Table of density of states near the Fermi level and Fermi velocity for crystals that contain nitrogen

Table lists 11 crystals that contain nitrogen with density of states near the Fermi level and Fermi velocity, calculated with WC in FLEUR MaX-R8.1. Input structures: relaxed with PBE. Mean atomic mass is not a calculated result. It follows from the formula.

```
crystal            DOS within 0.2 eV of the Fermi level (states/eV per atom)  mean Fermi velocity (×10⁵ m/s)  mean atomic mass (u)
HfMoN2 (P-6m2)                                                         0.631                           2.843                 75.61
TiWN2 (P-3m1)                                                          0.223                           4.128                 64.93
NbN (zinc blende)                                                      0.692                           3.732                 53.46
TaNbCN (P3m1)                                                          0.519                           3.670                 74.97
GaInAsN (P3m1)                                                         0.318                           4.045                 68.37
TiMoN2 (P-6m2)                                                         0.599                           2.574                 42.96
NbRuN2 (P3m1)                                                          0.417                           5.054                 55.50
HfN (rock salt)                                                        0.312                          10.748                 96.25
Al2PN (R-3m)                                                           0.206                           8.166                 24.74
HfTiCN (P3m1)                                                          0.402                           4.010                 63.09
CrMoN2 (Pmm2)                                                          0.646                           3.424                 43.99
```

NbN has the highest density of states near the Fermi level in the table, 0.692 states/eV per atom. Al2PN has the lowest, 0.206 states/eV per atom. Crystals with a higher Fermi velocity mostly have a lower density of states near the Fermi level. Counterexample: Fermi velocity of NbN is higher than that of TiMoN2 (3.732 ×10⁵ m/s, 2.574 ×10⁵ m/s), yet the density of states near the Fermi level of NbN is higher (0.692 states/eV per atom, 0.599 states/eV per atom). The 3 crystals that contain molybdenum average 0.625 states/eV per atom in density of states near the Fermi level. The others average 0.386 states/eV per atom.